For 9 crystals of space group I4_1/amd, the table gives the band gap, volume per atom and density. These are calculated values, obtained with r2SCAN in VASP.

| crystal | band gap (eV) | volume per atom (Å³) | density (g/cm³) |
|---|---|---|---|
| PrMg2 | 0.0 | 28.49 | 3.7 |
| SrGa2 | 0.0 | 25.11 | 5.0 |
| Ge2Sn | 0.0 | 26.83 | 5.4 |
| CrB | 0.0 | 8.22 | 6.3 |
| HfGeO4 | 5.0 | 11.52 | 7.6 |
| Cu2PbO2 | 0.9 | 15.01 | 8.1 |
| LiTlO2 | 0.6 | 11.92 | 8.5 |
| MoB | 0.0 | 10.31 | 8.6 |
| WB | 0.0 | 10.37 | 15.6 |

The density is highest for WB, at 15.6 g/cm³, and lowest for PrMg2, at 3.7 g/cm³. The volume per atom and the density tend to move in opposite directions: crystals with a larger volume per atom usually have a lower density.

One exception: LiTlO2 has a larger volume per atom than CrB (11.92 Å³ against 8.22 Å³), while its density is higher (8.5 g/cm³ against 6.3 g/cm³). One might expect LiTlO2 to be less dense than CrB, since each atom takes up more room. Its atoms, however, are heavier on average (60.8 u compared with 31.4 u), and this is why LiTlO2 ends up denser. Of the crystals in the table, 3 contain boron. Their mean density is 10.2 g/cm³, while that of the others is 6.4 g/cm³.